We run VASP with optB86b-vdW on 10 crystals of space group P3m1 and report their calculated volume per atom and density in the table.

| crystal | volume per atom (Å³) | density (g/cm³) |
|---|---|---|
| TaWMoN3 | 10.392 | 13.39 |
| WSiC2 | 11.592 | 8.45 |
| Zr2Cu3Ag | 16.487 | 8.07 |
| Nb3GeSnC3 | 17.146 | 6.13 |
| AlBSbP | 19.645 | 4.03 |
| WMoTe2S2 | 21.471 | 7.72 |
| TiSnSe2S2 | 22.601 | 4.76 |
| ZnPbS2 | 26.021 | 5.37 |
| Cd2AsCl | 29.468 | 4.72 |
| In4Te2SeS | 31.782 | 5.39 |

Crystals with a higher density mostly have a smaller volume per atom. In4Te2SeS and AlBSbP run against this tendency: In4Te2SeS has the higher density of the two (5.39 g/cm³ against 4.03 g/cm³), yet its volume per atom, 31.782 Å³, is larger than that of AlBSbP, 19.645 Å³. With a mean atomic mass of 103 u against 48 u, the atoms of In4Te2SeS are heavier than those of AlBSbP. This outweighs the larger volume per atom of In4Te2SeS and makes it the denser crystal. The table places TaWMoN3 at the top in density, with 13.39 g/cm³, and AlBSbP at the bottom, with 4.03 g/cm³.